Computed maximum zone-centre phonon frequency without LO shift, electron–phonon coupling constant and c-axis phonon-limited resistivity at 300 K of selected crystals of space group P-3m1 that contain carbon

The calculations used PBEsol as implemented in the unnamed plane-wave code. They were carried out for 8 crystals of space group P-3m1 that contain carbon. The table gives the resulting maximum zone-centre phonon frequency without LO shift, electron–phonon coupling constant and c-axis phonon-limited resistivity at 300 K.

| crystal | max. phonon at Γ, no LO shift (cm⁻¹) | electron–phonon coupling λ | c-axis phonon-limited resistivity at 300 K (μΩ cm) |
|---|---|---|---|
| Ti3C2N | 697 | 0.3 | 15 |
| TiAlWC | 690 | 0.3 | 182 |
| HfTa2C3 | 662 | 0.6 | 17 |
| Nb4Al2CN | 660 | 0.6 | 129 |
| Hf3C2N | 658 | 0.3 | 14 |
| Ta2Nb4C3 | 647 | 0.3 | 25 |
| Zr2VC3 | 640 | 0.7 | 48 |
| Zr3C2N | 628 | 0.3 | 16 |

No clear tendency links the maximum zone-centre phonon frequency without LO shift to the electron–phonon coupling constant here. Compare Nb4Al2CN with Hf3C2N. Their maximum zone-centre phonon frequencies without LO shift nearly match, 660 cm⁻¹ against 658 cm⁻¹. Their electron–phonon coupling constants, 0.6 and 0.3, are clearly apart.